For 9 films with (001) faces that contain chlorine, we calculate the band gap, ionisation energy and electron affinity with PBEsol, running the calculations in GPAW 26.7.0, and collect the results in the table below.

| crystal | crystal structure | film | band gap (eV) | ionisation energy (eV) | electron affinity (eV) |
|---|---|---|---|---|---|
| CsRbCl2(001) | – | 14 Å, Rb at the surface | 4.63 | 6.04 | 1.405 |
| KNaCl2(001) | – | 12 Å, Na at the surface | 4.62 | 6.78 | 2.157 |
| NaCl(001) | – | 14 Å, Na at the surface | 5.02 | 6.70 | 1.679 |
| CaCl2(001) | – | 10 Å, Ca at the surface | 5.06 | 6.77 | 1.715 |
| AgCl(001) | – | 11 Å, Ag at the surface | 0.92 | 5.44 | 4.516 |
| KClO4(001) | Pnma | 7.3 Å | 5.75 | 7.51 | 1.760 |
| Sr4H7Cl(001) | – | 14 Å, Cl at the surface | 3.09 | 5.57 | 2.471 |
| BiSeCl(001) | Pnma | 15.0 Å | 1.61 | 5.93 | 4.320 |
| Ca3Mg2Cl10(001) | – | 10 Å, Mg at the surface | 4.95 | 7.49 | 2.540 |

AgCl(001) has the largest electron affinity in the table, 4.516 eV, while CsRbCl2(001) has the smallest, 1.405 eV. Sort the crystals by band gap, and their electron affinities mostly run the other way. With a band gap of 5.75 eV, KClO4(001) outranks CsRbCl2(001) at 4.63 eV. Its electron affinity, however, comes out larger: 1.760 eV for KClO4(001) against 1.405 eV for CsRbCl2(001).